Shear modulus and Debye temperature were calculated for 12 crystals that contain hafnium with MACE-MPA-0+D3(BJ) in MACE and are collected below. The mean atomic mass column comes from the formula, not from the calculations.

| crystal | structure | mean atomic mass (u) | shear modulus (GPa) | elastic Debye temperature (K) |
|---|---|---|---|---|
| Sc4ZrHfO10 | Amm2 | 38 | 65.77 | 526 |
| HfSi2SnO8 | Immm | 40 | 130.85 | 682 |
| HfGe5N4O6 | Cm | 43 | 69.11 | 490 |
| Zr2HfSnO8 | C222 | 51 | 31.93 | 324 |
| HfAl2PbO6 | P4/mmm | 54 | 110.32 | 542 |
| Hf2TiSnO8 | P2 | 54 | 46.25 | 371 |
| BaSrHfTiO6 | F-43m | 55 | 103.31 | 543 |
| SrCaHf2O6 | Cmmm | 58 | 98.82 | 515 |
| Hf3SnO8 | P-43m | 65 | 46.06 | 329 |
| HfO2 | Pca2_1 | 70 | 111.27 | 484 |
| HfO2 | fluorite | 70 | 117.44 | 496 |
| ZrHfTi2Se8 | Pm | 83 | 30.97 | 263 |

Of all entries, HfSi2SnO8 has the highest shear modulus and ZrHfTi2Se8 the lowest (130.85 GPa and 30.97 GPa). In most rows a higher Debye temperature goes with a higher shear modulus. Counterexample: Debye temperature of Sc4ZrHfO10 is higher than that of HfO2 (Pca2_1) (526 K, 484 K), yet the shear modulus of Sc4ZrHfO10 is lower (65.77 GPa, 111.27 GPa). BaSrHfTiO6 and HfO2 (fluorite) also go against the trend: BaSrHfTiO6 has the higher Debye temperature (543 K vs. 496 K), but its shear modulus is lower (103.31 GPa vs. 117.44 GPa). Caveat: some of these crystals exist only on paper, and calculations of this kind do not show which of them can be made.